**Computed minimum optical phonon frequency and density of crystals that contain oxygen**

Here we turn to 12 crystals that contain oxygen. Their minimum optical phonon frequency and density, as listed in the table, come from calculations with PBEsol performed in GPAW.

| crystal | min. optical phonon at Γ (cm⁻¹) | density (g/cm³) |
|---|---|---|
| SiCO4 (C222_1) | 109.37 | 2.83 |
| AlInCO (P6_3mc) | 75.35 | 5.73 |
| SnO2 (P3_221) | 96.36 | 5.06 |
| HfO2 (P4_2/nmc) | 104.45 | 10.67 |
| Sr2PtSeO6 (C2/m) | 88.60 | 6.12 |
| CsBiO3 (cubic perovskite) | 91.73 | 8.01 |
| SnSiO4 (I-4m2) | 148.89 | 5.21 |
| HfTiO4 (I-4m2) | -114.14 | 6.33 |
| ZnCuO2 (P3m1) | 75.53 | 5.78 |
| RbKO (P4/nmm) | -47.28 | 3.31 |
| Ti2SO (Imm2) | 205.45 | 4.91 |
| Na3BiO4 (Cmmm) | 38.02 | 5.44 |

In this set, knowing the density of a crystal says little about its minimum optical phonon frequency.

A word on reading the phonon table is in order. Any frequency listed with a negative sign is in fact imaginary, and its presence means that the structure, as given, is not stable.